# Calculated mean nearest-neighbour distance, formation energy and density for crystals that contain phosphorus

What follows is a table of mean nearest-neighbour distance, formation energy and density for 14 crystals that contain phosphorus, computed with AM05 in VASP 6.6.1. Mean atomic mass in the table comes from the formula, not from the calculations.

\begin{tabular}{lrrrrr}
\hline
crystal & structure & mean nearest-neighbour distance (Å) & formation energy (eV/atom) & density (g/cm³) & mean atomic mass (u) \\
\hline
BaPbPBr & Pmm2 & 2.90 & -0.7771 & 4.26 & 113.9 \\
CdP2 & Pna2\_1 & 2.29 & -0.1283 & 4.19 & 58.1 \\
TaNbMo2P4 & P3m1 & 2.47 & -0.8964 & 8.32 & 73.7 \\
NbP & I4\_1md & 2.51 & -1.1055 & 6.66 & 61.9 \\
TiNbPC & P4/mmm & 2.32 & -0.5872 & 5.93 & 45.9 \\
CoNiP2 & P4/mmm & 2.41 & -0.1971 & 6.83 & 44.9 \\
NbP & P6\_3/mmc & 2.43 & -0.5705 & 5.48 & 61.9 \\
Ga3In2P5 & R3m & 2.40 & -0.2973 & 4.43 & 59.4 \\
Sc2PC2 & I4/mmm & 1.93 & -0.4570 & 3.88 & 29.0 \\
YNi2P2 & I4/mmm & 2.38 & -1.1309 & 6.57 & 53.6 \\
SrCd2P2 & P-3m1 & 2.72 & -0.5881 & 5.33 & 74.9 \\
La2Be3P4 & P-6m2 & 2.29 & -0.6135 & 3.64 & 47.6 \\
Ga3Sb2P & Imm2 & 2.46 & -0.1869 & 5.24 & 80.6 \\
Nb2AsP & Cm & 2.54 & -0.9077 & 7.40 & 72.9 \\
\hline
\end{tabular}

Of all entries, BaPbPBr shows the largest mean nearest-neighbour distance, 2.90 Å, and Sc2PC2 the smallest, 1.93 Å. Crystals with a larger mean nearest-neighbour distance mostly have a higher mean atomic mass as well, though not in every case. CoNiP2 goes against this: its mean nearest-neighbour distance is larger than that of CdP2 (2.41 Å against 2.29 Å), yet its mean atomic mass is lower, 44.9 u against 58.1 u.